Transverse speed of sound and longitudinal speed of sound of crystals that contain germanium

Calculations with MACE-MPA-0 in MACE 0.3.16 gave the transverse speed of sound and longitudinal speed of sound of 8 crystals that contain germanium, which are listed in the table.

| crystal | transverse speed of sound (km/s) | longitudinal speed of sound (km/s) |
|---|---|---|
| Si5Ge2C3 (Cm) | 3.90 | 7.4 |
| ScInGe2O7 (C2) | 3.24 | 6.5 |
| HfGe2SnO8 (C222) | 3.13 | 6.1 |
| Ti2Co3Si3Ge (Amm2) | 2.47 | 5.9 |
| Ge4SN4O (Cm) | 3.20 | 5.5 |
| Pd6SiGe2 (P3) | 2.06 | 4.5 |
| Ge4TeSeS2 (C2/m) | 2.43 | 4.4 |
| AlGa3GeSb2Te (Cm) | 2.19 | 4.0 |

Of all entries, Si5Ge2C3 had the highest transverse speed of sound, at 3.90 km/s, and Pd6SiGe2 the lowest, at 2.06 km/s. Where the longitudinal speed of sound was higher, the transverse speed of sound was mostly higher too.

An example that did not follow was HfGe2SnO8 against Ge4SN4O. The longitudinal speed of sound was 6.1 km/s for HfGe2SnO8 and 5.5 km/s for Ge4SN4O, yet the transverse speed of sound of HfGe2SnO8 (3.13 km/s) was lower than that of Ge4SN4O (3.20 km/s). The 3 crystals that contain oxygen had a mean transverse speed of sound of 3.19 km/s, the others one of 2.61 km/s.